# Computed densities of states near the Fermi level for crystals of space group P-3m1

For 13 crystals of space group P-3m1, the densities of states near the Fermi level were calculated with PBEsol in GPAW 26.7.0. The results are given in the following table. Prior to these calculations, all structures were relaxed with PBE. It should be kept in mind that the mean atomic mass follows from the composition and was not calculated.

| crystal | mean atomic mass (u) | DOS within 0.2 eV of the Fermi level (states/eV per atom) |
|---|---|---|
| AlIn2P3 | 58.26 | 0.5 |
| Al3Pd2 | 58.76 | 0.2 |
| Rb4CoAuC4 | 64.58 | 0.5 |
| Nb2WC3 | 67.61 | 0.4 |
| Cs2BaTiS4 | 72.41 | 0.9 |
| Hf2TiCN2 | 74.15 | 0.3 |
| TiTa2C3 | 74.30 | 0.3 |
| TaNb2P3 | 76.61 | 0.7 |
| Cs2BaZrS4 | 77.83 | 1.0 |
| TiAl3Pt2 | 86.50 | 0.8 |
| Cs2BaHfS4 | 88.73 | 0.8 |
| Al3Pt2 | 94.22 | 0.2 |
| Cu3AuSn4 | 107.81 | 0.4 |

Comparing mean atomic mass with density of states near the Fermi level across the table does not reveal a consistent trend. Where only one element changes, moving down a group of the periodic table, the density of states near the Fermi level does not change in one direction throughout: Cs2BaTiS4 0.9 states/eV per atom, Cs2BaZrS4 1.0 states/eV per atom, Cs2BaHfS4 0.8 states/eV per atom.